## Crystals of three elements: minimum optical phonon frequency, maximum zone-centre phonon frequency without LO shift and formation energy

The following table holds calculated values. It gives the minimum optical phonon frequency, maximum zone-centre phonon frequency without LO shift and formation energy for 17 crystals of three elements. The calculations used PET-OMAD-S in UPET. The formula of each crystal gives its mean atomic mass. No calculation is involved in that value.

```
crystal           min. optical phonon at Γ (cm⁻¹)  max. phonon at Γ, no LO shift (cm⁻¹)  mean atomic mass (u)  formation energy (eV/atom)
KNaCl2 (R-3m)                               110.2                                 186.5                    33                     −1.8958
Mg3SeS2 (P3m1)                               47.4                                 362.3                    36                     −1.3433
Mg2SeS (P3m1)                                61.3                                 323.9                    40                     −1.3138
YAl2N3 (Immm)                              −217.7                                 652.8                    31                     −1.3011
K4TiSe4 (P-43m)                              39.0                                 332.7                    58                     −1.1714
NaInS2 (I-42d)                               75.7                                 327.0                    50                     −0.8633
PdPtSi2 (Pmn2_1)                             58.5                                 395.6                    89                     −0.6897
WMo3N4 (P-3m1)                               97.2                                 618.8                    66                     −0.5362
TaW3Si8 (Cmmm)                              114.1                                 405.0                    80                     −0.4514
AuPdSn2 (P-3m1)                              77.3                                 191.8                   135                     −0.3961
MoSiGe (Pmc2_1)                             124.4                                 426.3                    66                     −0.3923
Nb6BiSb (Pm-3)                               93.1                                 224.1                   111                     −0.1794
Hg2AsI (R3m)                                 21.2                                 197.8                   151                     −0.1104
Cu3AuSb4 (P2/m)                              42.0                                 222.9                   109                     −0.0123
Ti2P4Te (P-6m2)                            −144.7                                 494.2                    50                      0.0438
Cu3AsP (P-6m2)                             −119.3                                 425.6                    59                      0.2042
Li2BC2 (I4/mmm)                             280.8                                1493.9                    10                      0.7697
```

Li2BC2 has the highest minimum optical phonon frequency in the table, at 280.8 cm⁻¹. YAl2N3 has the lowest, at −217.7 cm⁻¹. No clear link between the minimum optical phonon frequency and the formation energy appears in this table.

A negative number in the phonon table does not describe a real vibration. It stands for an imaginary frequency. An imaginary frequency indicates that this form of the structure is not stable.